# Crystals that contain iron and their calculated density of states near the Fermi level and maximum atomic spin moment

For 16 crystals that contain iron, the density of states near the Fermi level and maximum atomic spin moment given in the table were obtained from optB86b-vdW calculations performed with VASP. The geometries were taken from earlier relaxations performed with PBE.

```
crystal    structure  DOS within 0.2 eV of the Fermi level (states/eV per atom)  max. spin moment of an atom (μB)
AlFe       CsCl type                                                       1.13                               0.7
VFeCoGe        F-43m                                                       0.52                               1.0
Li2FeOsN6        R-3                                                       0.62                               1.1
FeB             Pnma                                                       0.82                               1.2
VFeNiGe        F-43m                                                       1.13                               1.3
VFeIrGe        F-43m                                                       0.81                               1.6
Fe3CoB2         Fmm2                                                       0.74                               1.9
Fe3GeSn          R3m                                                       0.61                               2.1
FeCo3           Pmm2                                                       1.14                               2.4
FeBC          P6_3mc                                                       0.46                               2.5
FeNi2Pt         C2/m                                                       1.31                               2.8
FeCoNi2         Pmm2                                                       0.76                               2.8
FeNi2Rh         Pmm2                                                       0.96                               2.9
FeNi2Pt         Pmm2                                                       0.88                               3.0
FeNiPdPt        Pmmm                                                       0.92                               3.2
MgFeO2          R-3m                                                       0.45                               3.5
```

- Among the crystals in the table, FeNi2Pt (C2/m) has the highest density of states near the Fermi level (1.31 states/eV per atom), whereas MgFeO2 has the lowest (0.45 states/eV per atom).
- Comparing the density of states near the Fermi level with the maximum atomic spin moment, we find no clear trend in this table.
- With densities of states near the Fermi level of 1.13 states/eV per atom and 1.14 states/eV per atom, AlFe and FeCo3 are nearly alike in this respect, whereas their maximum atomic spin moments, 0.7 μB and 2.4 μB, are clearly not.
- Averaged over the 6 crystals that contain nickel, the density of states near the Fermi level is 0.99 states/eV per atom, compared with 0.73 states/eV per atom for the others.